Films that contain bismuth: mean nearest-neighbour distance and surface energy

Listed: 8 films that contain bismuth, with their mean nearest-neighbour distance and surface energy from PET-OMAD-S calculations in UPET.

| crystal | crystal structure | film | mean nearest-neighbour distance (Å) | surface energy (J/m²) |
|---|---|---|---|---|
| CuBi(11-20) | NiAs type | 6.5 Å | 2.6302 | 0.72 |
| CaMg2Bi2(11-20) | P-3m1 | 9.6 Å | 2.9470 | 0.57 |
| In2Ag3BiO6(010) | C2/m | 15.3 Å | 2.0878 | 0.84 |
| NaBi(110) | P4/mmm | 12.2 Å | 3.3144 | 0.35 |
| NaBiTe2(11-20) | R3m | 10.5 Å | 2.9219 | 0.01 |
| BiSbTe4(010) | C2/m | 6.9 Å | 2.9283 | 0.35 |
| BiP(11-20) | R3m | 10.2 Å | 2.6551 | 0.71 |
| GaBi(110) | zinc blende | 13.4 Å | 2.7297 | 0.35 |

In most cases, the crystal with the higher surface energy has the smaller mean nearest-neighbour distance. An exception: the surface energy of CaMg2Bi2(11-20) is higher than that of NaBiTe2(11-20) (0.57 J/m² against 0.01 J/m²), but its mean nearest-neighbour distance is larger (2.9470 Å against 2.9219 Å). Mean nearest-neighbour distance: maximum 3.3144 Å (NaBi(110)), minimum 2.0878 Å (In2Ag3BiO6(010)).